### Data on elastic constant C33, volume per atom and bulk modulus for crystals that contain sulfur

Listed below are 12 crystals that contain sulfur with their elastic constant C33, volume per atom and bulk modulus, as obtained from PBEsol calculations in VASP 6.6.1.

| crystal | C33 (GPa) | volume per atom (Å³) | bulk modulus (GPa) |
|---|---|---|---|
| BaTe2S (P-42_1m) | 46 | 31.431 | 29.5 |
| Cd5Te2SeS2 (R3m) | 81 | 29.059 | 48.9 |
| ZnAg2SnS4 (I-42m) | 90 | 22.244 | 66.2 |
| MgPbS2 (R-3m) | 117 | 21.495 | 68.3 |
| Zn3Se2S (I-4m2) | 94 | 21.306 | 69.5 |
| BeS (wurtzite) | 220 | 14.198 | 96.7 |
| InCdPS (R3m) | 110 | 25.132 | 63.6 |
| Mg3TeS2 (P31m) | 67 | 25.684 | 48.4 |
| MgCd3Se2S2 (R3m) | 88 | 25.923 | 55.2 |
| MgZnS2 (R3m) | 117 | 20.842 | 67.1 |
| Cd6TeS5 (P31m) | 91 | 26.187 | 57.3 |
| KIrS2 (P-3m1) | 112 | 19.980 | 77.9 |

Across the table, the bulk modulus ranges from 29.5 GPa for BaTe2S to 96.7 GPa for BeS. A larger volume per atom mostly goes with a lower bulk modulus in this set. The tendency does not hold in every case. Compare Cd6TeS5 and Mg3TeS2: the former has the larger volume per atom (26.187 Å³ against 25.684 Å³), but its bulk modulus is higher (57.3 GPa against 48.4 GPa).